Crystals of space group R3: shear modulus, lattice parameter a and elastic constant C12

This brief covers 9 crystals of space group R3. Their shear modulus, lattice parameter a and elastic constant C12, as listed in the table, were calculated with SevenNet-l3i5+D3(BJ) in SevenNet 0.13.0.

<table>
<tr><th>crystal</th><th>shear modulus (GPa)</th><th>a (Å)</th><th>C12 (GPa)</th></tr>
<tr><td>NaLiNbSbO6</td><td>82.0</td><td>5.348</td><td>72.65</td></tr>
<tr><td>Na2TaNbO6</td><td>54.3</td><td>5.519</td><td>82.56</td></tr>
<tr><td>LaY2AlO6</td><td>63.9</td><td>5.720</td><td>121.05</td></tr>
<tr><td>La3ScO6</td><td>44.7</td><td>5.993</td><td>122.74</td></tr>
<tr><td>LiTaNbAgO6</td><td>23.9</td><td>5.352</td><td>125.21</td></tr>
<tr><td>Y2ScInO6</td><td>61.0</td><td>5.630</td><td>143.01</td></tr>
<tr><td>ScGaIn2O6</td><td>67.2</td><td>5.366</td><td>149.92</td></tr>
<tr><td>HfTiZn2O6</td><td>70.0</td><td>5.212</td><td>160.76</td></tr>
<tr><td>Al3InO6</td><td>110.9</td><td>4.977</td><td>162.02</td></tr>
</table>

The highest shear modulus in the table belongs to Al3InO6 (110.9 GPa). The lowest belongs to LiTaNbAgO6 (23.9 GPa). The table shows shear modulus and lattice parameter a moving in opposite directions: where the shear modulus is higher, the lattice parameter a is mostly smaller. The tendency does not hold for LaY2AlO6 and LiTaNbAgO6. Although LaY2AlO6 has a higher shear modulus (63.9 GPa, against 23.9 GPa for LiTaNbAgO6), its lattice parameter a of 5.720 Å is larger than the 5.352 Å of LiTaNbAgO6.